For this report I calculated the substitution energy, gap between filled and empty levels and change in volume per atom of 6 antimony-doped crystals that contain arsenic, using PBE in GPAW, and the results are gathered in the table below.

```
crystal      crystal structure                      defect  substitution energy (eV)  gap between filled and empty levels (eV)  change in volume (%)
Al3AsP2                   P3m1  Sb-doped, cell of 48 atoms                     1.350                                       1.4                 1.540
BeSnAs2                    R3m  Sb-doped, cell of 28 atoms                     0.879                                       0.0                 0.445
AlGa2As3                  C222  Sb-doped, cell of 24 atoms                     0.678                                       0.5                 2.033
Ga4InAs5                   R3m  Sb-doped, cell of 30 atoms                     0.659                                       0.0                 1.498
Al3Ga2InAs6                 Cm  Sb-doped, cell of 24 atoms                     0.593                                       0.5                 1.931
GaAs               zinc blende  Sb-doped, cell of 32 atoms                     0.511                                       0.1                 1.445
```

On the whole, crystals with a larger change in volume per atom also have a larger gap between filled and empty levels, although the pattern is not perfect. Sb-doped AlGa2As3 goes against this. Its change in volume per atom is larger than that of Sb-doped Al3AsP2 (2.033 % against 1.540 %), yet its gap between filled and empty levels is smaller (0.5 eV against 1.4 eV). If the table is split into the 3 crystals that contain aluminium and the remainder, the mean gap between filled and empty levels is 0.8 eV for the first group and 0.0 eV for the second.